The table lists bulk modulus, mean nearest-neighbour distance and Young's modulus for 12 crystals that contain phosphorus. All values were calculated at the SevenNet-l3i5 level with SevenNet.

\begin{tabular}{lrrrr}
\hline
crystal & structure & bulk modulus (GPa) & mean nearest-neighbour distance (Å) & Young's modulus (GPa) \\
\hline
TaWMoP3 & P-6m2 & 238.38 & 2.4667 & 256.04 \\
TaNbMo2P4 & P3m1 & 209.36 & 2.4946 & 255.73 \\
TaNbV2P4 & Cm & 165.79 & 2.4493 & 202.79 \\
TaPO & C2/m & 109.88 & 2.0864 & 80.58 \\
YP & rock salt & 94.08 & 2.8388 & 124.75 \\
Al5As3P2 & R3m & 74.99 & 2.4147 & 90.40 \\
AlGa2In2P5 & Cm & 63.77 & 2.4168 & 93.90 \\
Al4SbAs2P & P3m1 & 62.42 & 2.4750 & 76.00 \\
InP & WC type & 53.02 & 2.8154 & 37.11 \\
Ga4Sb2AsP & P1 & 52.35 & 2.4815 & 67.62 \\
GaIn3Sb2P2 & Fmm2 & 47.42 & 2.5713 & 59.22 \\
Rb2KTi3P3Br6 & P-62m & 35.79 & 2.6758 & 26.72 \\
\hline
\end{tabular}

Bulk modulus and Young's modulus tend to rise together across the table. The tendency does not hold for TaPO compared with AlGa2In2P5. Although TaPO has the higher bulk modulus (109.88 GPa, against 63.77 GPa for AlGa2In2P5), its Young's modulus of 80.58 GPa is lower than the 93.90 GPa of AlGa2In2P5.